# Computed shear modulus, lattice parameter b, formation energy and bulk modulus of crystals of space group F222 that contain silicon

Using MACE 0.3.16 at the MACE-MPA-0 level, we obtain the shear modulus, lattice parameter b, formation energy and bulk modulus of 10 crystals of space group F222 that contain silicon, listed in the table.

| crystal | shear modulus (GPa) | b (Å) | formation energy (eV/atom) | bulk modulus (GPa) |
|---|---|---|---|---|
| VWSi4 | 163.13 | 8.028 | -0.3980 | 245.2 |
| VMoSi4 | 157.73 | 8.044 | -0.4713 | 217.3 |
| TiWSi4 | 143.92 | 8.167 | -0.4539 | 214.9 |
| TiNbSi4 | 122.04 | 8.300 | -0.5633 | 182.8 |
| TiVSi4 | 106.54 | 8.052 | -0.5023 | 154.6 |
| HfMoSi4 | 105.72 | 8.327 | -0.4012 | 186.1 |
| ZrMoSi4 | 103.51 | 8.334 | -0.4159 | 179.1 |
| HfTiSi4 | 94.69 | 8.414 | -0.4859 | 153.7 |
| ScVSi4 | 89.51 | 8.248 | -0.3724 | 140.9 |
| Si3GeSn2 | 17.29 | 7.212 | 0.3067 | 71.5 |

- The bulk modulus is highest for VWSi4, at 245.2 GPa, and lowest for Si3GeSn2, at 71.5 GPa.
- The table shows a tendency for the shear modulus to increase with the bulk modulus.
- A comparison of HfMoSi4 and TiNbSi4 runs against this tendency. HfMoSi4 has the higher bulk modulus of the two (186.1 GPa against 182.8 GPa), while its shear modulus (105.72 GPa) is lower than that of TiNbSi4 (122.04 GPa).